# Effective electron mass and band gap for a set of crystals that contain titanium

This table gives effective electron mass and band gap for 12 crystals that contain titanium. None of these values are measured. They come from WC calculations carried out in SIESTA. Before these calculations, the structures were relaxed with a different method, r2SCAN.

| crystal | electron mass (mₑ) | band gap (eV) |
|---|---|---|
| TiO2 (P6_222) | 1.1 | 3.35 |
| Sr2HfTiO6 (Amm2) | 1.7 | 2.49 |
| Sr2ZrTiO6 (Pmm2) | 1.8 | 2.40 |
| Ba2ZrTiO6 (Pmm2) | 0.7 | 2.29 |
| HfTi3O8 (C222) | 0.6 | 2.22 |
| Ba3HfTi2O9 (Pmm2) | 0.7 | 2.10 |
| Ba2SrTi3O9 (Pm) | 0.7 | 1.97 |
| PbTiO3 (Amm2) | 0.8 | 1.95 |
| Sr3HfTiO7 (I4mm) | 0.6 | 1.83 |
| BaSrTi2O6 (P4/mmm) | 0.5 | 1.74 |
| TiMnO3 (R-3) | 1.9 | 1.06 |
| SrTiAl2O6 (P4/mmm) | 0.9 | 0.39 |

The effective electron mass is largest for TiMnO3 (1.9 mₑ) and smallest for BaSrTi2O6 (0.5 mₑ). Sorting the table by effective electron mass does not bring the band gap into any recognizable order. Averaged over the 4 crystals that contain barium, the effective electron mass is 0.6 mₑ. For the remaining crystals the mean is 1.2 mₑ.

As a rule, the band gaps obtained with WC come out smaller than those measured.